Films that contain gallium: surface energy and band gap

The table lists surface energy and band gap for 13 films that contain gallium, calculated with PBEsol in VASP.

```
crystal	crystal structure	film	surface energy (J/m²)	band gap (eV)
Ti2Ga(10-10)	P6_3/mmc	11.6 Å	2.345	0.00
YAl2GaN4(010)	C2/m	7.7 Å	2.290	0.00
Ga4C3(11-20)	R-3m	6.7 Å	1.395	0.79
Al3Ga2AsP4(11-20)	R3m	5.8 Å	0.954	0.36
ZnGa4Ni(100)	C2/m	10.0 Å	0.945	0.00
GaP(110)	zinc blende	7.7 Å	0.873	1.11
Al3Ga2Sb5(100)	C2	4.8 Å	0.859	0.00
GaNi2Bi(010)	Pmc2_1	18.0 Å	0.801	0.00
GaAs(110)	zinc blende	22.0 Å	0.693	0.69
Ga2AsP(010)	Cm	11.7 Å	0.690	1.20
GaAlAs2(11-20)	P3m1	16.0 Å	0.681	1.04
Al2Ga2P3Cl3(100)	C2	20.5 Å	0.493	1.17
Ga2In2Te5S(010)	Cm	8.3 Å	0.289	1.24
```

Surface energy ranges from 0.289 J/m² for Ga2In2Te5S(010) to 2.345 J/m² for Ti2Ga(10-10). As a rule, the band gap is smaller in crystals whose surface energy is higher. Ga4C3(11-20) and GaNi2Bi(010) break the pattern. Surface energy: 1.395 J/m² for Ga4C3(11-20), 0.801 J/m² for GaNi2Bi(010). Band gap: 0.79 eV for Ga4C3(11-20), 0.00 eV for GaNi2Bi(010), so the band gap of Ga4C3(11-20) is larger. GaP(110) (0.873 J/m²) and Al3Ga2Sb5(100) (0.859 J/m²) are close in surface energy, yet their band gap is 1.11 eV and 0.00 eV.